Point defects in crystals that contain silicon: maximum shift of a host atom and outward shift of the neighbours

The table below holds the maximum shift of a host atom and outward shift of the neighbours for 12 point defects in crystals that contain silicon. All values are computed with SevenNet-0 in SevenNet.

| crystal | crystal structure | defect | max. shift of a host atom (Å) | mean outward shift of neighbours (Å) |
|---|---|---|---|---|
| Si3GeO8 | Cmmm | Ge-on-Si antisite (site 1 of 2), cell of 24 atoms | 0.08 | 0.07 |
| SnSiO4 | Cmmm | Si-on-Sn antisite, −1% biaxial strain in the (001) plane, cell of 24 atoms | 0.22 | -0.17 |
| Si3Ge3N8 | C2 | Ge vacancy (site 1 of 2), cell of 27 atoms | 0.06 | 0.01 |
| SiGeO4 | Cmmm | Si-on-Ge antisite, cell of 24 atoms | 0.09 | -0.07 |
| SiGeSn2 | P-4m2 | Ge vacancy, +0.5% biaxial strain in the (001) plane, cell of 31 atoms | 0.43 | -0.41 |
| ZrSi2 | Cmcm | Zr vacancy, cell of 53 atoms | 0.33 | -0.17 |
| WSiGe2O8 | Immm | Si-on-Ge antisite, cell of 24 atoms | 0.09 | -0.07 |
| Si5Sn | P2/m | Sn-on-Si antisite (site 2 of 5), cell of 24 atoms | 0.23 | 0.18 |
| Si9Ge5 | C2 | Ge vacancy (site 1 of 3), cell of 27 atoms | 0.36 | -0.31 |
| SiGeSn2O8 | C2/m | Ge-on-Sn antisite, cell of 36 atoms | 0.13 | -0.11 |
| ZrSi4GeN8 | C2/m | Zr vacancy, cell of 55 atoms | 0.17 | -0.09 |
| TiSi2 | Fddd | Si vacancy, cell of 35 atoms | 0.11 | -0.02 |

The maximum shift of a host atom is largest for the Ge vacancy in SiGeSn2, at 0.43 Å, and smallest for the Ge vacancy in Si3Ge3N8, at 0.06 Å. Crystals with a larger maximum shift of a host atom mostly have a smaller outward shift of the neighbours. Compare the Sn-on-Si antisite in Si5Sn with the Si-on-Ge antisite in SiGeO4. With 0.23 Å against 0.09 Å, the Sn-on-Si antisite in Si5Sn has a larger maximum shift of a host atom, yet its outward shift of the neighbours of 0.18 Å is larger than the -0.07 Å of the Si-on-Ge antisite in SiGeO4. Of the crystals in the table, 5 contain oxygen. Their mean maximum shift of a host atom is 0.12 Å, while the others average 0.24 Å.